## Calculated minimum direct gap and volume per atom of crystals of space group C2/m

The table below gives calculated minimum direct gap and volume per atom for 8 crystals of space group C2/m, obtained with PBE as implemented in CP2K.

| crystal | minimum direct gap (eV) | volume per atom (Å³) |
|---|---|---|
| LaMg2TaO6 | 3.2 | 13.76 |
| Li2As3 | 0.5 | 22.95 |
| NbCuO3 | 1.1 | 15.81 |
| Sc4InN5 | 1.4 | 11.84 |
| K2LaLuS4 | 2.4 | 27.32 |
| V2Zn2O7 | 2.5 | 13.07 |
| Zr3SiO8 | 2.4 | 11.76 |
| LaTaO4 | 4.2 | 16.90 |

There is no discernible trend connecting volume per atom with minimum direct gap in this set. K2LaLuS4 has the largest volume per atom of all entries, at 27.32 Å³. At the other end is Zr3SiO8, with 11.76 Å³.